# Calculated band gaps of crystals that contain sulfur

This table collects calculated band gaps for 9 crystals that contain sulfur, obtained with rVV10 in Quantum ESPRESSO 7.5. The crystal structures were relaxed beforehand with a different method, r2SCAN. The mean atomic mass is not a calculated result but follows from the formula.

| crystal | mean atomic mass (u) | band gap (eV) |
|---|---|---|
| Ta2CS (P6_3/mmc) | 101.49 | 0.000 |
| Nb2CS (P6_3/mmc) | 57.47 | 0.000 |
| AuSbS2 (R3m) | 95.71 | 0.000 |
| Cd2SeS (Pmn2_1) | 83.96 | 0.469 |
| SiGeSe2S2 (C2) | 53.80 | 1.740 |
| Mg2SeS (Pmmn) | 39.91 | 1.883 |
| ZnS (wurtzite) | 48.72 | 2.051 |
| NaYS2 (R-3m) | 44.00 | 2.251 |
| Na2SrGeS4 (I-42m) | 41.81 | 2.459 |

Most crystals with a larger band gap show a lower mean atomic mass, although the pattern is not strict. The tendency does not hold for NaYS2 and Mg2SeS. With 2.251 eV against 1.883 eV, NaYS2 leads in band gap, while its mean atomic mass of 44.00 u is higher than the 39.91 u of Mg2SeS.